# Computed density and lattice parameter a: crystals with the cubic perovskite structure that contain hydrogen

PET-OMat-S calculations in UPET give the density and lattice parameter a shown below for 11 crystals with the cubic perovskite structure that contain hydrogen. Mean atomic masses come directly from the formulas, not from the calculations.

| crystal | density (g/cm³) | mean atomic mass (u) | a (Å) |
|---|---|---|---|
| KSrH3 | 2.18 | 25.9 | 4.6217 |
| KSnH3 | 3.20 | 32.2 | 4.3694 |
| SrInH3 | 4.44 | 41.1 | 4.2499 |
| KNbH3 | 3.36 | 27.0 | 4.0565 |
| KTiH3 | 2.32 | 18.0 | 4.0087 |
| KCrH3 | 2.64 | 18.8 | 3.8979 |
| ZnInH3 | 5.22 | 36.6 | 3.8779 |
| CuPbH3 | 8.48 | 54.8 | 3.7699 |
| KCuH3 | 3.40 | 21.1 | 3.7238 |
| ZnAgH3 | 6.02 | 35.3 | 3.6498 |
| ZnCuH3 | 5.04 | 26.4 | 3.5158 |

- Crystals whose lattice parameter a is larger tend to have a lower density.
- An exception: SrInH3 has the larger lattice parameter a (4.2499 Å against 3.8979 Å for KCrH3) but a higher density (4.44 g/cm³ against 2.64 g/cm³).
- Similar lattice parameter a, different density: KCrH3 has 3.8979 Å and 2.64 g/cm³, ZnInH3 has 3.8779 Å and 5.22 g/cm³.